The table collects r2SCAN+rVV10 results from the unnamed code for the density and mean nearest-neighbour distance of 8 crystals that contain rhenium. The mean atomic mass is fixed by the formula and needs no calculation.

| crystal | mean atomic mass (u) | density (g/cm³) | mean nearest-neighbour distance (Å) |
|---|---|---|---|
| MnCd2Re5Ge4 (Cmmm) | 125.1 | 11.8 | 2.60 |
| ReMo3O12 (Pm) | 41.6 | 5.7 | 1.78 |
| Mn2CdReGe2 (Cccm) | 92.3 | 8.7 | 2.58 |
| Sr2LiReO6 (P4/mmm) | 46.4 | 6.4 | 2.06 |
| ReMoO6 (P42_12) | 47.3 | 6.0 | 1.83 |
| Sr2LiReO6 (Fm-3m) | 46.4 | 6.5 | 2.06 |
| ReMo3S8 (Pmm2) | 60.9 | 5.6 | 2.39 |
| Pt2Re2Te7Se (P3m1) | 144.6 | 9.5 | 2.67 |

MnCd2Re5Ge4 has the highest density in the table (11.8 g/cm³), and ReMo3S8 has the lowest density (5.6 g/cm³). A higher density largely goes together with a larger mean nearest-neighbour distance, though not for every pair of crystals. ReMoO6 departs from this trend: its density is higher than that of ReMo3S8 (6.0 g/cm³ against 5.6 g/cm³), yet its mean nearest-neighbour distance is smaller (1.83 Å against 2.39 Å). The 3 crystals that contain molybdenum have a mean density of 5.8 g/cm³, and the others one of 8.6 g/cm³.